In this exercise we work with 12 crystals of space group Pmc2_1 that contain germanium, whose volume per atom and lattice parameter c were computed at the r2SCAN level in GPAW.

| crystal | volume per atom (Å³) | c (Å) |
|---|---|---|
| YTaSiGe | 18.357 | 7.0534 |
| TaVGe4 | 16.058 | 6.3849 |
| VWGe4 | 15.432 | 6.3347 |
| VMoGe4 | 15.427 | 6.3198 |
| TiPtSiGe | 16.104 | 5.8911 |
| PdPtGe2 | 16.304 | 5.7659 |
| Pt2SiGe | 15.828 | 5.7151 |
| Pd2SiGe | 15.509 | 5.6564 |
| PdIrGe2 | 15.837 | 5.5734 |
| NiPtGe2 | 14.844 | 5.5271 |
| Ni3PtGe4 | 14.053 | 5.4686 |
| Ni2SiGe | 12.619 | 5.2368 |

The lattice parameter c ranges from 5.2368 Å for Ni2SiGe up to 7.0534 Å for YTaSiGe. Lattice parameter c and volume per atom tend to move together here, a larger lattice parameter c mostly coming with a larger volume per atom. Compare VMoGe4 with PdIrGe2. With 6.3198 Å against 5.5734 Å, VMoGe4 has the larger lattice parameter c, and still its volume per atom is smaller: 15.427 Å³ against 15.837 Å³. Averaged over the 3 crystals that contain nickel, the lattice parameter c comes to 5.4108 Å, compared with 6.0772 Å for the rest. Consider the series Ni2SiGe 5.2368 Å, Pd2SiGe 5.6564 Å, Pt2SiGe 5.7151 Å. One element is replaced by the next heavier member of its group each time, and each step raises the lattice parameter c.